Surface energy, minimum direct gap and mean nearest-neighbour distance of films that contain cadmium

The table below lists the surface energy, minimum direct gap and mean nearest-neighbour distance of 7 films that contain cadmium. All values were calculated with r2SCAN in VASP 6.6.1.

<table>
<tr><th>crystal</th><th>crystal structure</th><th>film</th><th>surface energy (J/m²)</th><th>minimum direct gap (eV)</th><th>mean nearest-neighbour distance (Å)</th></tr>
<tr><td>MgZn3CdSe5(100)</td><td>Imm2</td><td>4.1 Å</td><td>0.35</td><td>2.63</td><td>2.410</td></tr>
<tr><td>Cd2TeSe(11-20)</td><td>P3m1</td><td>6.7 Å</td><td>0.27</td><td>2.09</td><td>2.658</td></tr>
<tr><td>BeCd4Te3Se2(010)</td><td>Cm</td><td>8.7 Å</td><td>0.28</td><td>2.02</td><td>2.534</td></tr>
<tr><td>ZnCd2TeSe2(11-20)</td><td>P3m1</td><td>6.6 Å</td><td>0.37</td><td>1.91</td><td>2.542</td></tr>
<tr><td>CdSe(10-10)</td><td>wurtzite</td><td>15.2 Å</td><td>0.33</td><td>1.44</td><td>2.618</td></tr>
<tr><td>BaCd2P2(11-20)</td><td>P-3m1</td><td>4.5 Å</td><td>0.64</td><td>1.38</td><td>2.680</td></tr>
<tr><td>Zn2CdO3(100)</td><td>Cmc2_1</td><td>10.1 Å</td><td>1.13</td><td>1.25</td><td>1.964</td></tr>
</table>

The minimum direct gap ranges from 1.25 eV for Zn2CdO3(100) to 2.63 eV for MgZn3CdSe5(100). The table shows a tendency for the surface energy to decrease as the minimum direct gap increases. The tendency does not hold for MgZn3CdSe5(100) and BeCd4Te3Se2(010). Of the two, MgZn3CdSe5(100) has the larger minimum direct gap, at 2.63 eV compared with 2.02 eV. Its surface energy, however, is higher: 0.35 J/m² compared with 0.28 J/m².